Listed here are 13 selenium vacancies with their outward shift of the neighbours and defect formation energy, calculated with PBE+D3(BJ) in GPAW.

| crystal | crystal structure | defect | mean outward shift of neighbours (Å) | defect formation energy (eV) |
|---|---|---|---|---|
| GaInSeS | P-6m2 | Se vacancy, cell of 31 atoms | -0.270 | 1.74 |
| Ga7InSe7S | P3m1 | Se vacancy (site 1 of 7), cell of 47 atoms | -0.367 | 2.87 |
| TiPtSe4 | P-3m1 | Se vacancy (next to 3 Pt), cell of 23 atoms | 0.007 | 1.93 |
| Nb2Se3S | P3m1 | Se vacancy (site 1 of 3), cell of 23 atoms | 0.180 | 2.47 |
| WSe2 | P6_3/mmc | Se vacancy, −4.5% biaxial strain in the (0001) plane, cell of 23 atoms | -0.070 | 2.40 |
| MoSeS | P3m1 | Se vacancy (site 2 of 4), cell of 35 atoms | -0.030 | 2.79 |
| TiSn3Se8 | P-3m1 | Se vacancy (site 1 of 4), cell of 35 atoms | 0.030 | 1.30 |
| Ga3InSe3S | P3m1 | Se vacancy (site 3 of 3), cell of 31 atoms | -0.181 | 2.96 |
| HfTi4Se10 | P-3m1 | Se vacancy (site 2 of 5), cell of 44 atoms | 0.301 | 2.41 |
| Al2SeS | P-6m2 | Se vacancy, cell of 31 atoms | -0.256 | 3.05 |
| Al4Se3S | P3m1 | Se vacancy (site 3 of 3), cell of 31 atoms | -0.251 | 3.24 |
| Ga4SeS3 | P3m1 | Se vacancy, −2.4% biaxial strain in the (0001) plane, cell of 31 atoms | -0.251 | 2.00 |
| GaSe | R3m | Se vacancy (site 1 of 2), cell of 27 atoms | -0.321 | 1.63 |

The outward shift of the neighbours and the defect formation energy show no clear relation in this table. The outward shift of the neighbours is largest for the Se vacancy in HfTi4Se10 and smallest for the Se vacancy in Ga7InSe7S. Defect energies are given for neutral defects, with atoms exchanged with the pure elements.